Here are 10 crystals of space group P6/mmm. For each I give the Debye temperature, volume per atom and elastic constant C33 as I calculated them at the PBEsol level with VASP 6.6.1.

```json
[
  {"crystal": "SrHfCu10", "elastic Debye temperature (K)": 317, "volume per atom (Å³)": 14.22, "C33 (GPa)": 213.1},
  {"crystal": "WO3", "elastic Debye temperature (K)": 571, "volume per atom (Å³)": 15.08, "C33 (GPa)": 594.9},
  {"crystal": "Hf3TiB8", "elastic Debye temperature (K)": 790, "volume per atom (Å³)": 9.43, "C33 (GPa)": 470.8},
  {"crystal": "Hf3AlB8", "elastic Debye temperature (K)": 733, "volume per atom (Å³)": 9.43, "C33 (GPa)": 431.6},
  {"crystal": "YAg2", "elastic Debye temperature (K)": 208, "volume per atom (Å³)": 20.97, "C33 (GPa)": 78.0},
  {"crystal": "SrIn2", "elastic Debye temperature (K)": 212, "volume per atom (Å³)": 28.82, "C33 (GPa)": 34.1},
  {"crystal": "YRu3B2", "elastic Debye temperature (K)": 510, "volume per atom (Å³)": 12.85, "C33 (GPa)": 427.0},
  {"crystal": "ThZn2", "elastic Debye temperature (K)": 244, "volume per atom (Å³)": 20.68, "C33 (GPa)": 87.6},
  {"crystal": "ThAl2", "elastic Debye temperature (K)": 347, "volume per atom (Å³)": 22.81, "C33 (GPa)": 102.3},
  {"crystal": "SrPd5", "elastic Debye temperature (K)": 308, "volume per atom (Å³)": 18.07, "C33 (GPa)": 249.0}
]
```

Where the elastic constant C33 is higher, the volume per atom is mostly smaller. An exception I noticed is WO3: its elastic constant C33 of 594.9 GPa is above the 431.6 GPa of Hf3AlB8, but its volume per atom, 15.08 Å³, is larger than the 9.43 Å³ I get for Hf3AlB8.